### A table of electron affinity, minimum direct gap and ionisation energy for films that contain antimony

What we had here were 15 films that contain antimony, and for each of them we calculated the electron affinity, minimum direct gap and ionisation energy with PBE0@PBE, using GPAW. The structures we used had already been relaxed with PBE, a different method from the one used here.

| crystal | crystal structure | film | electron affinity (eV) | minimum direct gap (eV) | ionisation energy (eV) |
|---|---|---|---|---|---|
| NaSbO3(10-11) | R-3 | 18.0 Å | 3.909 | 4.2 | 8.092 |
| Li3Zn2SbO6(010) | C2/m | 4.6 Å | 2.740 | 4.5 | 7.253 |
| Al2SbP(11-20) | R3m | 4.1 Å | 3.077 | 3.3 | 6.296 |
| Al2SbAs(11-20) | R3m | 4.2 Å | 3.099 | 3.1 | 6.115 |
| GaAlSb2(11-20) | P3m1 | 4.4 Å | 3.211 | 2.7 | 5.899 |
| Al2InSb3(11-20) | P3m1 | 4.5 Å | 3.131 | 2.6 | 5.707 |
| Al5Sb2As3(110) | – | 10 Å, Sb at the surface | 3.989 | 2.3 | 5.457 |
| Ga5Sb3P2(110) | – | 11 Å, P at the surface | 4.102 | 1.3 | 5.402 |
| InAlSb2(11-20) | R3m | 6.8 Å | 4.125 | 1.5 | 5.385 |
| Al6Ga4Sb5As5(100) | – | 8 Å, Sb at the surface | 3.493 | 1.8 | 5.287 |
| In3SbAs2(110) | – | 13 Å, Sb at the surface | 3.912 | 1.3 | 5.188 |
| GaSb(110) | – | 11 Å, Sb at the surface | 3.501 | 1.8 | 5.145 |
| BiSb(11-20) | R3m | 6.7 Å | 3.947 | 1.5 | 5.013 |
| K2Sn2SbAs(11-20) | P3m1 | 4.3 Å | 1.946 | 1.9 | 3.805 |
| Li3Sb(0001) | P6_3/mmc | 4.2 Å | 1.371 | 2.4 | 3.771 |

Crystals whose ionisation energy was higher usually had a minimum direct gap that was larger as well, with some exceptions. Take Ga5Sb3P2(110) and Li3Sb(0001). Ga5Sb3P2(110) had a higher ionisation energy (5.402 eV vs. 3.771 eV) but a smaller minimum direct gap (1.3 eV vs. 2.4 eV), which went against the trend. Likewise, when we put InAlSb2(11-20) next to K2Sn2SbAs(11-20), InAlSb2(11-20) had the higher ionisation energy at 5.385 eV compared with 3.805 eV, but for minimum direct gap it was the other way round from what the trend suggested, with 1.5 eV for InAlSb2(11-20) being smaller than 1.9 eV for K2Sn2SbAs(11-20).